## Calculated densities of crystals of two elements

The table lists densities for 13 crystals of two elements, calculated with PBE in the unnamed code. The calculations do not produce the mean atomic mass. The formula determines it.

| crystal | structure | mean atomic mass (u) | density (g/cm³) |
|---|---|---|---|
| BN | P1 | 12 | 2.74 |
| K2Au | CdI2 type | 92 | 2.92 |
| Sc5S | P-3m1 | 43 | 3.08 |
| AlO5 | R-3m | 18 | 3.12 |
| Mg2Se | I4/mmm | 43 | 3.20 |
| Si5As3 | P-31m | 46 | 3.40 |
| SnO2 | P4_2/mmc | 50 | 4.09 |
| SrO | NiAs type | 52 | 4.97 |
| CdS | Fdd2 | 72 | 5.11 |
| MnSb | P4/mmm | 88 | 6.30 |
| NiGe | Fd-3m | 66 | 7.92 |
| Hf4Br | P4/mmm | 159 | 10.43 |
| Re3Pb | I4/mmm | 191 | 19.02 |

The density ranges from 2.74 g/cm³ for BN to 19.02 g/cm³ for Re3Pb. A higher density mostly goes with a higher mean atomic mass. Compare SnO2 with K2Au: the density of SnO2 is higher at 4.09 g/cm³ (against 2.92 g/cm³), but its mean atomic mass of 50 u is lower than the 92 u of K2Au. The volume per atom explains why K2Au is less dense than SnO2 despite its heavier atoms. It reaches 52.1 Å³ for K2Au and only 20.4 Å³ for SnO2. Density is mean atomic mass divided by this volume, so the volume difference decides the result.